## Results for yttrium-doped crystals that contain oxygen: change in volume per atom, substitution energy and distance to the site's neighbours

With UPET, the change in volume per atom, substitution energy and distance to the site's neighbours were computed at the PET-OMat-S level for 17 yttrium-doped crystals that contain oxygen, which are collected in the following table.

| crystal | crystal structure | defect | change in volume (%) | substitution energy (eV) | mean distance to neighbours (Å) |
|---|---|---|---|---|---|
| Zn3CdO4 | Cm | Y-doped, cell of 32 atoms | 2.6 | -4.177 | 2.1661 |
| IrO2 | P4_2/mnm | Y-doped, cell of 24 atoms | 4.3 | -5.943 | 2.1694 |
| Zr2HfTiO8 | C222 | Y-doped, cell of 36 atoms | 1.5 | 1.638 | 2.2194 |
| ZrTiO4 | I-4m2 | Y-doped, cell of 30 atoms | 2.3 | 1.710 | 2.2206 |
| ZrHf2SnO8 | Pmmm | Y-doped, cell of 24 atoms | 2.8 | 2.761 | 2.2334 |
| CuScO2 | P6_3/mmc | Y-doped, cell of 32 atoms | 2.4 | 0.166 | 2.2415 |
| ScNbO4 | P2/c | Y-doped, cell of 24 atoms | 2.3 | -0.286 | 2.2582 |
| ZrHf3O8 | Amm2 | Y-doped, cell of 24 atoms | 2.8 | 2.104 | 2.2639 |
| Sc2O3 | C2/m | Y-doped, cell of 45 atoms | 1.4 | -0.067 | 2.2707 |
| ZrO2 | P4_2/nmc | Y-doped, cell of 24 atoms | 1.9 | 2.103 | 2.2807 |
| HfSiO4 | I4_1/amd | Y-doped, cell of 36 atoms | 2.4 | 2.117 | 2.3010 |
| LaTiNO2 | I2_12_12_1 | Y-doped, cell of 30 atoms | -0.6 | 0.202 | 2.3590 |
| SrHfO3 | I4/mcm | Y-doped, cell of 30 atoms | -1.3 | 0.742 | 2.6144 |
| SrTiO3 | I4/mcm | Y-doped, cell of 40 atoms | -1.0 | -0.744 | 2.7009 |
| La2Ti2O7 | Cmc2_1 | Y-doped, cell of 44 atoms | -1.3 | -0.128 | 2.7120 |
| Ba2ZnTeO6 | Fm-3m | Y-doped, cell of 30 atoms | -0.9 | -0.856 | 2.7932 |
| BaSrNb2O6 | Fm-3m | Y-doped, cell of 40 atoms | 0.2 | 1.186 | 2.8522 |

When the crystals are ordered by change in volume per atom, the values of the substitution energy show no clear trend.